Defect formation energy and maximum shift of a host atom across calcium vacancies in crystals that contain fluorine

What follows is a table of 6 calcium vacancies in crystals that contain fluorine. The defect formation energy and maximum shift of a host atom in it were calculated at the SevenNet-l3i5 level with SevenNet.

| crystal | crystal structure | defect | defect formation energy (eV) | max. shift of a host atom (Å) |
|---|---|---|---|---|
| Ca3PbF8 | P4/mmm | Ca vacancy (site 2 of 2), cell of 23 atoms | 10.98 | 0.60 |
| CaZnF4 | I4_1/a | Ca vacancy, cell of 23 atoms | 13.10 | 0.48 |
| CaPbF4 | R-3m | Ca vacancy, −1% biaxial strain in the (0001) plane, cell of 23 atoms | 10.21 | 0.45 |
| CsCaF3 | cubic perovskite | Ca vacancy, cell of 34 atoms | 12.19 | 0.32 |
| CaClF | P6_3/mmc | Ca vacancy, cell of 23 atoms | 9.44 | 0.28 |
| CaF2 | fluorite | Ca vacancy, cell of 47 atoms | 1.40 | 0.24 |

In this set, the Ca vacancy in CaZnF4 has the highest defect formation energy, 13.10 eV, and the Ca vacancy in CaF2 the lowest, 1.40 eV. As a rough rule, crystals with a higher defect formation energy here also tend to have a larger maximum shift of a host atom, though not in every case. The Ca vacancy in CaZnF4 and the Ca vacancy in Ca3PbF8 go against the trend. The defect formation energy is higher for the Ca vacancy in CaZnF4 (13.10 eV versus 10.98 eV), but the maximum shift of a host atom of the Ca vacancy in CaZnF4 (0.48 Å) is smaller than that of the Ca vacancy in Ca3PbF8 (0.60 Å). Note on conventions: neutral defects only, and energies relative to the pure elements as the source or sink of atoms.